Results for crystals that contain germanium: volume per atom and formation energy

The volume per atom and formation energy of 13 crystals that contain germanium are listed below. They were computed with VASP, using PBEsol. The mean atomic mass follows directly from the formula. No calculation is needed for it.

\begin{tabular}{lrrrr}
\hline
crystal & structure & volume per atom (Å³) & mean atomic mass (u) & formation energy (eV/atom) \\
\hline
MgGeO2 & P3m1 & 14.17 & 32 & -1.68 \\
CaGe2O5 & P-1 & 11.39 & 33 & -2.21 \\
MnGeO3 & R-3 & 10.37 & 35 & -1.63 \\
GeSnO4 & I-4m2 & 12.17 & 43 & -1.66 \\
Ni4Si5Ge3 & P-43m & 13.89 & 49 & -0.34 \\
Sr2HfGeO6 & Fm-3m & 12.23 & 52 & -2.97 \\
K6Au2Si5Ge3 & Pm & 28.95 & 62 & -0.19 \\
GeSnSb4S8 & Cm & 24.23 & 67 & -0.24 \\
La2Ni4Si3Ge & Amm2 & 16.13 & 67 & -0.81 \\
Si3Ge11Sn2 & Pm & 23.61 & 70 & 0.06 \\
LaCd2Ge2 & P-3m1 & 24.17 & 102 & -0.37 \\
GeSb2Te4 & I-4m2 & 30.71 & 118 & -0.01 \\
W2GeSn3 & Cm & 18.18 & 133 & 0.27 \\
\hline
\end{tabular}

Most crystals with a higher mean atomic mass also have a higher formation energy. The rule is not strict. Sr2HfGeO6 does not fit the pattern when set beside MnGeO3. Its mean atomic mass is higher (52 u against 35 u). Its formation energy is lower (-2.97 eV/atom against -1.63 eV/atom). LaCd2Ge2 and K6Au2Si5Ge3 also depart from the trend. With 102 u, LaCd2Ge2 has a higher mean atomic mass than K6Au2Si5Ge3, which has 62 u. The formation energy of LaCd2Ge2 (-0.37 eV/atom) is still lower than the formation energy of K6Au2Si5Ge3 (-0.19 eV/atom).